For 16 films that contain oxygen, the table gives the minimum direct gap, electron affinity and ionisation energy obtained from PBE+rVV10L calculations in VASP. Relaxation of the crystal structures had been done beforehand with PBE.

| crystal | crystal structure | film | minimum direct gap (eV) | electron affinity (eV) | ionisation energy (eV) |
|---|---|---|---|---|---|
| SnO2(100) | Pbcn | 4.8 Å | 1.3 | 6.60 | 7.86 |
| Ge2N2O(110) | Imm2 | 11.8 Å | 1.8 | 5.18 | 6.83 |
| In2O3(0001) | R-3c | 4.9 Å | 1.1 | 4.53 | 5.65 |
| TiO2(010) | Pnma | 9.4 Å | 3.0 | 4.47 | 7.34 |
| MgZnCdO3(001) | – | 9 Å, Cd at the surface | 0.2 | 4.36 | 4.52 |
| TaNbO5(100) | Pmn2_1 | 3.9 Å | 2.8 | 4.05 | 6.78 |
| HfSnO4(001) | P2/c | 5.3 Å | 2.0 | 3.97 | 5.95 |
| Ta2O5(010) | Cmmm | 6.6 Å | 2.9 | 3.71 | 5.63 |
| ZrSiO4(001) | I4_1/a | 13.3 Å | 4.1 | 3.44 | 7.42 |
| Mg2ZnO3(001) | – | 9 Å, Mg at the surface | 1.2 | 3.20 | 4.44 |
| LuTaO4(001) | P2/c | 10.5 Å | 3.5 | 3.06 | 6.58 |
| HfO2(100) | P4_2/nmc | 3.6 Å | 3.9 | 2.35 | 6.18 |
| NaLaO2(110) | I4_1/amd | 5.1 Å | 1.1 | 2.03 | 3.09 |
| CaLaAlO4(100) | I4mm | 9.3 Å | 2.7 | 1.83 | 4.49 |
| CaMgZnO3(001) | – | 9 Å, Ca at the surface | 1.2 | 1.72 | 2.97 |
| BaSrO2(110) | P4/mmm | 5.4 Å | 1.5 | 1.38 | 2.90 |

- Where the electron affinity is larger, the ionisation energy is usually higher too.
- An exception is In2O3(0001) against ZrSiO4(001): In2O3(0001) has the larger electron affinity of the two (4.53 eV against 3.44 eV), yet its ionisation energy of 5.65 eV is lower than that of ZrSiO4(001) (7.42 eV).
- Likewise, MgZnCdO3(001) has a larger electron affinity than LuTaO4(001) (4.36 eV and 3.06 eV, respectively), but the ionisation energy of MgZnCdO3(001) is lower, at 4.52 eV against 6.58 eV.
- Of all entries, SnO2(100) shows the largest electron affinity and BaSrO2(110) the smallest, with 6.60 eV and 1.38 eV respectively.